The table below lists the shear modulus and elastic constant C12 of 12 crystals that contain titanium, calculated with SevenNet-l3i5 in SevenNet.

| crystal | structure | shear modulus (GPa) | C12 (GPa) |
|---|---|---|---|
| TiAl2Ni | P3m1 | 22.80 | 98.04 |
| TiCu | CsCl type | 32.37 | 121.56 |
| Ca3TiBi2C | P-6m2 | 17.57 | 59.00 |
| LaTiAgO4 | I4mm | 36.25 | 72.31 |
| Mg2HfTiO6 | P4/mmm | 74.59 | 165.17 |
| TiAlSb2 | P-4m2 | 9.24 | 36.90 |
| LiHfTiBiO6 | R3 | 45.09 | 91.24 |
| TiZn3 | Cu3Au type | 36.36 | 84.92 |
| Sr3Ti2NbO9 | P4/mmm | 83.93 | 95.41 |
| TiN | WC type | 153.28 | 163.10 |
| TiC | zinc blende | 44.33 | 148.95 |
| TiTaRu2 | P4/mmm | 47.60 | 232.73 |

- At the upper end of the elastic constant C12 values is TiTaRu2 with 232.73 GPa. At the lower end is TiAlSb2 with 36.90 GPa.
- The elastic constant C12 and the shear modulus broadly rise together. Crystals with a higher elastic constant C12 mostly also have a higher shear modulus.
- This does not hold for TiAl2Ni and TiZn3. Although the elastic constant C12 of TiAl2Ni is higher (98.04 GPa compared with 84.92 GPa), its shear modulus is lower (22.80 GPa compared with 36.36 GPa).
- A comparison of TiCu with LiHfTiBiO6 also runs against the trend. With 121.56 GPa against 91.24 GPa, TiCu has the higher elastic constant C12, but its shear modulus of 32.37 GPa is lower than that of LiHfTiBiO6, which is 45.09 GPa.
- Mg2HfTiO6 and TiN have nearly the same elastic constant C12 (165.17 GPa and 163.10 GPa), but clearly different shear moduli (74.59 GPa and 153.28 GPa).